**Computed volume per atom and band gap of crystals of space group P-43m that contain iodine**

In Quantum ESPRESSO 7.5, we ran PBEsol calculations on 6 crystals of space group P-43m that contain iodine. The table holds the resulting volume per atom and band gap. The mean atomic mass in the table is not a result of the calculations. It follows directly from the chemical formula.

```json
[
  {"crystal": "Cu4ICl3", "volume per atom (Å³)": 20.233, "band gap (eV)": 0.60, "mean atomic mass (u)": 60.93},
  {"crystal": "Cu4IBr3", "volume per atom (Å³)": 22.923, "band gap (eV)": 0.55, "mean atomic mass (u)": 77.60},
  {"crystal": "Cu4I3Cl", "volume per atom (Å³)": 24.147, "band gap (eV)": 0.88, "mean atomic mass (u)": 83.79},
  {"crystal": "Cu4I3Br", "volume per atom (Å³)": 24.991, "band gap (eV)": 0.91, "mean atomic mass (u)": 89.35},
  {"crystal": "Cu3AgI4", "volume per atom (Å³)": 27.843, "band gap (eV)": 1.06, "mean atomic mass (u)": 100.76},
  {"crystal": "Na3LiI4", "volume per atom (Å³)": 40.635, "band gap (eV)": 3.79, "mean atomic mass (u)": 72.94}
]
```

The band gap and the volume per atom tend to move together in this table, although not every pair of crystals follows the pattern. One exception is Cu4ICl3, whose band gap of 0.60 eV is larger than the 0.55 eV of Cu4IBr3, whilst its volume per atom, 20.233 Å³, is smaller than 22.923 Å³.